The table below gives the shear modulus and transverse speed of sound of 11 crystals that contain indium, calculated with PBE in GPAW 26.7.0.

| crystal | structure | shear modulus (GPa) | transverse speed of sound (km/s) |
|---|---|---|---|
| AlInO3 | cubic perovskite | 81.67 | 3.658 |
| Al3InP4 | P-43m | 42.22 | 3.752 |
| AlGaInAs3 | P3m1 | 33.20 | 2.638 |
| AlInSbP | Pmm2 | 29.51 | 2.591 |
| In2AsP | P-4m2 | 27.91 | 2.361 |
| AlInSbP | P3m1 | 27.88 | 2.529 |
| InAs | wurtzite | 24.65 | 2.154 |
| Ga2InSb3 | P6_3mc | 23.46 | 2.092 |
| In3Sb2P | I-4m2 | 22.33 | 2.061 |
| LiInS2 | I-42d | 16.78 | 2.254 |
| Cs2ScInF6 | Fm-3m | 10.48 | 1.574 |

Of all the crystals listed, AlInO3 has the highest shear modulus (81.67 GPa) and Cs2ScInF6 the lowest (10.48 GPa). A higher shear modulus usually goes with a higher transverse speed of sound in this table. This is a tendency, and it has exceptions. A counterexample is Ga2InSb3, which has a higher shear modulus than LiInS2 (23.46 GPa against 16.78 GPa) and still a transverse speed of sound that is lower (2.092 km/s against 2.254 km/s). The mean shear modulus is 42.90 GPa for the 5 crystals that contain aluminium and 20.93 GPa for all the others.